Listed below are band gap, electron affinity and mean nearest-neighbour distance of 8 films that contain fluorine. All values were calculated with PBEsol+D3(BJ) using SIESTA.

```
crystal        crystal structure                     film  band gap (eV)  electron affinity (eV)  mean nearest-neighbour distance (Å)
KSbF6(001)                 Fm-3m                    9.0 Å           4.85                     4.7                                2.005
LaOF(0001)                  R-3m                   13.4 Å           4.09                     1.5                                2.432
SrF2(111)               fluorite                   10.0 Å           6.86                     0.5                                2.469
LaAgF4(11-20)               R-3m                    8.3 Å           2.62                     2.4                                2.332
RbLaF4(11-20)               R-3m                    8.3 Å           6.19                     0.6                                2.380
LuOF(0001)                  R-3m                   12.4 Å           4.64                     1.8                                2.245
RbAgF2(001)                    –  11 Å, Ag at the surface           1.81                     4.5                                2.477
ZnHgF4(100)                 Cmmm                   14.0 Å           1.82                     6.0                                2.072
```

SrF2(111) has the largest band gap in the table, 6.86 eV. The smallest belongs to RbAgF2(001), with 1.81 eV. As a rule, though not in every case, the crystals with a larger band gap have a smaller electron affinity. An exception is KSbF6(001). Its band gap, 4.85 eV, is larger than that of LaOF(0001), 4.09 eV, but its electron affinity, 4.7 eV, is larger than the 1.5 eV of LaOF(0001).